The following table gives effective hole mass and mean nearest-neighbour distance for 12 single layers. The values were obtained with PBE, as implemented in VASP.

\begin{tabular}{lrr}
\hline
crystal & hole mass (mₑ) & mean nearest-neighbour distance (Å) \\
\hline
PtSnS4 & 0.490 & 2.4373 \\
Pd2Pt2Te3Se4S & 1.485 & 2.4512 \\
Sb2Te2O & 0.471 & 2.5011 \\
Ge6SnPbSe5S3 & 0.392 & 2.5375 \\
AlGaIn2Se4 & 3.124 & 2.5398 \\
WSe2 & 0.432 & 2.5498 \\
InS & 0.572 & 2.5510 \\
Zr2Hf2Se3S5 & 0.214 & 2.5842 \\
La2Bi2Se3SO2 & 0.147 & 2.5858 \\
Hf4Se5S3 & 0.198 & 2.5992 \\
ZrSe2 & 0.179 & 2.7058 \\
Sc2TeSe2 & 0.275 & 2.7536 \\
\hline
\end{tabular}

Crystals with a larger mean nearest-neighbour distance mostly have a smaller effective hole mass. The tendency fails for AlGaIn2Se4 and PtSnS4. Although AlGaIn2Se4 has the larger mean nearest-neighbour distance, 2.5398 Å against 2.4373 Å, its effective hole mass of 3.124 mₑ is larger than the 0.490 mₑ of PtSnS4. Another case is InS, whose mean nearest-neighbour distance (2.5510 Å) is larger than that of Ge6SnPbSe5S3 (2.5375 Å), while its effective hole mass (0.572 mₑ) is larger than that of Ge6SnPbSe5S3 (0.392 mₑ). Of the crystals listed, Sc2TeSe2 has the largest mean nearest-neighbour distance (2.7536 Å) and PtSnS4 the smallest (2.4373 Å).